Results for nitrogen vacancies: density of states near the Fermi level and defect formation energy

Calculated density of states near the Fermi level and defect formation energy for 10 nitrogen vacancies are tabulated here. Method: PBE, program: Quantum ESPRESSO 7.5.

| crystal | crystal structure | defect | DOS within 0.4 eV of the Fermi level (states/eV per atom) | defect formation energy (eV) |
|---|---|---|---|---|
| TaNbN2 | P-6m2 | N vacancy (next to 6 Ta), cell of 31 atoms | 0.203 | 4.655 |
| TaNb4N5 | P-6m2 | N vacancy (site 2 of 3), cell of 39 atoms | 0.235 | 4.396 |
| ZrHf2CN2 | I4/mmm | N vacancy, cell of 29 atoms | 0.246 | 3.359 |
| ScTiN2 | Pmmn | N vacancy (next to 4 Sc and 2 Ti), cell of 31 atoms | 0.318 | 3.220 |
| ZrHf3N4 | I4/mmm | N vacancy (next to 4 Hf and 2 Zr), cell of 31 atoms | 0.321 | 3.049 |
| HfTi2N3 | I4/mmm | N vacancy (next to 1 Hf and 5 Ti), cell of 29 atoms | 0.429 | 2.855 |
| TiGa3N4 | Pm-3m | N vacancy (next to 4 Ga and 2 Ti), cell of 31 atoms | 0.278 | 2.040 |
| Ti2N | I4_1/amd | N vacancy, cell of 29 atoms | 0.613 | 0.487 |
| WMoN2 | Pmm2 | N vacancy (next to 4 Mo and 2 W), cell of 31 atoms | 0.467 | -0.162 |
| ZrN | I4/mmm | N vacancy, −0.75% biaxial strain in the (001) plane, cell of 31 atoms | 0.358 | -0.371 |

As a rule, though not without exceptions, a crystal with a higher defect formation energy has a lower density of states near the Fermi level. The comparison between the N vacancy in ZrHf3N4 and the N vacancy in TiGa3N4 breaks the pattern. The defect formation energy is 3.049 eV for the N vacancy in ZrHf3N4 and 2.040 eV for the N vacancy in TiGa3N4, but the density of states near the Fermi level of the N vacancy in ZrHf3N4, 0.321 states/eV per atom, is higher than the 0.278 states/eV per atom found for the N vacancy in TiGa3N4. The defect formation energy is highest for the N vacancy in TaNbN2 and lowest for the N vacancy in ZrN, at 4.655 eV and -0.371 eV.